**Computed distance to the site's neighbours, substitution energy and change in volume per atom of scandium-doped crystals that contain silicon**

Let's look at 8 scandium-doped crystals that contain silicon. We use UPET with PET-OMAD-S to calculate their distance to the site's neighbours, substitution energy and change in volume per atom, and the table sums them up.

| crystal | crystal structure | defect | mean distance to neighbours (Å) | substitution energy (eV) | change in volume (%) |
|---|---|---|---|---|---|
| HfSiO4 | Cmmm | Sc-doped, cell of 24 atoms | 2.066 | 1.956 | −0.267 |
| TiCoNiSi3 | R3m | Sc-doped, −1% biaxial strain in the (0001) plane, cell of 24 atoms | 2.634 | 0.516 | 0.958 |
| SiGe2Sn | R3m | Sc-doped, cell of 32 atoms | 2.634 | 0.291 | −0.488 |
| HfTi3Si4 | Pm | Sc-doped, cell of 32 atoms | 2.676 | 0.060 | 0.157 |
| TiSi | Cmmm | Sc-doped, cell of 32 atoms | 2.778 | 0.189 | 0.913 |
| Ti3TaSi4 | Pmmm | Sc-doped, cell of 32 atoms | 2.824 | 0.295 | 1.044 |
| TiTaSi4 | F222 | Sc-doped, cell of 36 atoms | 2.864 | 0.682 | 1.034 |
| YAlRu3Si | P-6m2 | Sc-doped, cell of 36 atoms | 3.269 | 0.597 | −0.601 |

Knowing the distance to the site's neighbours of a crystal here tells us little about its substitution energy.